Distance to the site's neighbours, change in volume per atom and density of states near the Fermi level of point defects in crystals that contain boron

The distance to the site's neighbours, change in volume per atom and density of states near the Fermi level given here for 10 point defects in crystals that contain boron are results of r2SCAN calculations run in VASP 6.6.1.

```
crystal  crystal structure                      defect  mean distance to neighbours (Å)  change in volume (%)  DOS within 0.4 eV of the Fermi level (states/eV per atom)
Ti2ReB2             P4/mbm                     12.5% F                            2.114                 1.989                                                      0.339
LaB6                 Pm-3m  Nd-doped, cell of 28 atoms                            3.048                -0.419                                                      0.126
InBP2                 P3m1  Zn-doped, cell of 36 atoms                            2.307                -2.483                                                      0.106
NaPt3B              P6/mmm                      25% Se                            2.360                 6.362                                                      0.321
TaB2                P6/mmm  Pb-doped, cell of 24 atoms                            2.582                 5.864                                                      0.347
ZrB2                P6/mmm   W-doped, cell of 24 atoms                            2.501                -2.357                                                      0.168
HfTiB4              P6/mmm   V-doped, cell of 24 atoms                            2.368                -1.109                                                      0.175
AlB2                P6/mmm  Fe-doped, cell of 24 atoms                            2.337                -2.441                                                      0.158
WB3                   R-3m                     12.5% V                            2.299                -0.874                                                      0.093
Ru7B3               P6_3mc                     8.33% C                            2.114                -0.045                                                      0.816
```

The values of density of states near the Fermi level span from 0.816 states/eV per atom for Ru7B3 with 8.33% C down to 0.093 states/eV per atom for WB3 with 12.5% V. In general, the change in volume per atom is larger where the density of states near the Fermi level is higher. Fe-doped AlB2 and WB3 with 12.5% V are one exception to this tendency: Fe-doped AlB2 has the higher density of states near the Fermi level (0.158 states/eV per atom against 0.093 states/eV per atom), yet its change in volume per atom is smaller (-2.441 % against -0.874 %).